Table of work function and maximum atomic spin moment for films with (010) faces

For 7 films with (010) faces, the work function and maximum atomic spin moment were calculated with r2SCAN, using the unnamed plane-wave code, and the results are collected in the table. The geometries come from a prior relaxation with PBE, a method other than the one used for the properties.

```
crystal,crystal structure,film,work function (eV),max. spin moment of an atom (μB)
Mn2WB4(010),Immm,7.7 Å,5.041,3.09
CrAs(010),Pnma,7.2 Å,5.025,3.06
Fe2CoPt(010),Immm,8.5 Å,4.911,3.20
MnFe6Co(010),–,"8 Å, Mn at the surface",4.779,3.65
CrSb2(010),Pnnm,3.4 Å,4.778,3.93
MnFe2Co(010),Imm2,6.0 Å,4.760,3.64
GdScSi2(010),Amm2,8.3 Å,3.485,7.27
```

- No crystal here exceeds GdScSi2(010) in maximum atomic spin moment, which reaches 7.27 μB, and none falls below CrAs(010), which comes to 3.06 μB.
- In most pairs of crystals, the one with the larger work function has the smaller maximum atomic spin moment.
- Mn2WB4(010) and CrAs(010) go against this tendency: Mn2WB4(010) has the larger work function (5.041 eV against 5.025 eV), yet its maximum atomic spin moment is larger, 3.09 μB against 3.06 μB.